For 12 crystals of space group Pm-3m, I calculated the volume per atom and density with GFN1-xTB in tblite. The results are in the table below.

```
crystal   volume per atom (Å³)  density (g/cm³)
Ga3InP4                  18.75             4.96
V4CN3                     8.43             6.35
ScGa3N4                   9.77             6.59
Nb15Sn                   18.68             8.40
TiIn3N4                  12.02             7.74
Pt4Se3S                  18.27            11.92
HfV3C4                    9.60             8.20
Pt4SeS3                  17.41            11.39
Cu3AgBr4                 21.36             6.01
Nb15Al                   18.32             8.05
Si4Ge3Sn                 18.85             4.94
TiO                      11.04             4.80
```

The volume per atom ranges from 8.43 Å³ for V4CN3 to 21.36 Å³ for Cu3AgBr4. I see no clear relation between the density and the volume per atom in this table. The relation used throughout is that density equals the mean atomic mass divided by the volume per atom. The factor 1.6605 converts from u per Å³ to g/cm³. Although the density of HfV3C4 and that of Nb15Al are almost equal, at 8.20 g/cm³ and 8.05 g/cm³, their volume per atom differs clearly: 9.60 Å³ against 18.32 Å³. The mean volume per atom is 10.07 Å³ for the 3 crystals that contain nitrogen, against 16.92 Å³ for the rest.